## Computed change in volume per atom and distance to the site's neighbours of point defects in crystals that contain sulfur

The calculations covered 8 point defects in crystals that contain sulfur. They were done in Quantum ESPRESSO with LDA. The table records the change in volume per atom and distance to the site's neighbours for each.

| crystal | crystal structure | defect | change in volume (%) | mean distance to neighbours (Å) |
|---|---|---|---|---|
| Hg4TeSe2S | Amm2 | 6.25% Cu | -2.511 | 2.41 |
| MnZnS2 | P4/mmm | Cu-doped, cell of 32 atoms | -0.364 | 2.48 |
| In2SeS | P-6m2 | 25% Cd | 0.058 | 2.51 |
| NbWS4 | P-6m2 | 25% Cl, +3% biaxial strain in the (0001) plane | -0.930 | 2.54 |
| Ti2SeS | Pmm2 | Br-doped, +1.2% biaxial strain in the (010) plane, cell of 32 atoms | 0.682 | 2.55 |
| Cd4Se3S | Cm | 8.33% As | -0.171 | 2.55 |
| ZnHgS2 | P3m1 | 12.5% Sb | 3.706 | 2.61 |
| Mo2TeSe2S | P3m1 | 12.5% Br | 0.356 | 2.62 |

A larger change in volume per atom generally went with a larger distance to the site's neighbours. This was a tendency, not a strict rule. The tendency failed for Cu-doped MnZnS2 and NbWS4 with 25% Cl. Cu-doped MnZnS2 had a larger change in volume per atom (-0.364 % against -0.930 %). But its distance to the site's neighbours of 2.48 Å was smaller than the 2.54 Å of NbWS4 with 25% Cl. The change in volume per atom was largest for ZnHgS2 with 12.5% Sb (3.706 %) and smallest for Hg4TeSe2S with 6.25% Cu (-2.511 %).